Calculations with PBEsol in VASP 6.6.1 give the maximum gap near the Fermi level and maximum atomic spin moment of the 7 point defects in crystals that contain nitrogen listed here. All structures used here had previously been relaxed with PBE.

```
crystal,crystal structure,defect,max. gap near the Fermi level (eV),max. spin moment of an atom (μB)
Ge2SiN4,R3m,"Ge vacancy (6-fold site), cell of 27 atoms",0.6,0.47
Si3N4,I-43d,"Si-on-N antisite, cell of 28 atoms",1.8,0.23
Zr3Hf3N4O6,Cm,"C-doped, cell of 32 atoms",2.0,0.27
Si2GeN4,I-42d,"Si vacancy, cell of 27 atoms",2.3,0.47
TaNbAl2N4O2,P1,"Al vacancy (site 1 of 2), cell of 29 atoms",2.4,0.58
BN,–,"Se-doped, sheet, cell of 32 atoms",2.7,0.09
Si5GeN8,Pm,"C-doped, cell of 42 atoms",2.8,0.35
```

Among these crystals, the maximum gap near the Fermi level is largest for C-doped Si5GeN8 and smallest for the Ge vacancy in Ge2SiN4, at 2.8 eV and 0.6 eV respectively. The maximum atomic spin moment does not follow the maximum gap near the Fermi level in any clear way for these crystals.